With PET-MAD-S 1.6 in UPET, the substitution energy and change in volume per atom were calculated for 8 tin-doped crystals. The results are listed in the table.

| crystal | crystal structure | defect | substitution energy (eV) | change in volume (%) |
|---|---|---|---|---|
| AlGa2In2As5 | R3m | Sn-doped, cell of 30 atoms | 0.584 | 0.3 |
| TiTaAl4 | Imma | Sn-doped, cell of 24 atoms | 1.238 | 2.0 |
| In7Pd3 | Im-3m | Sn-doped, cell of 40 atoms | 0.274 | 0.1 |
| NiSi2 | fluorite | Sn-doped, cell of 24 atoms | 1.557 | 3.9 |
| Cu3AsSe4 | I-42m | Sn-doped, cell of 32 atoms | -1.139 | 1.2 |
| Al3Ni2 | P-3m1 | Sn-doped, cell of 30 atoms | 0.845 | 1.4 |
| Ta | bcc | Sn-doped, cell of 32 atoms | -0.168 | 0.3 |
| Ti2CN | P4/mmm | Sn-doped, cell of 32 atoms | 5.860 | 1.8 |

In most cases, a higher substitution energy goes with a larger change in volume per atom. Exceptions may occur. One exception is Sn-doped In7Pd3 compared with Sn-doped Cu3AsSe4: Sn-doped In7Pd3 has the higher substitution energy of the two (0.274 eV against -1.139 eV), yet its change in volume per atom is smaller (0.1 % against 1.2 %). Of all entries, the change in volume per atom of Sn-doped NiSi2 is largest (3.9 %). That of Sn-doped In7Pd3 is smallest (0.1 %). Only neutral defects are treated here. Their energies assume that atoms are exchanged with the pure elements.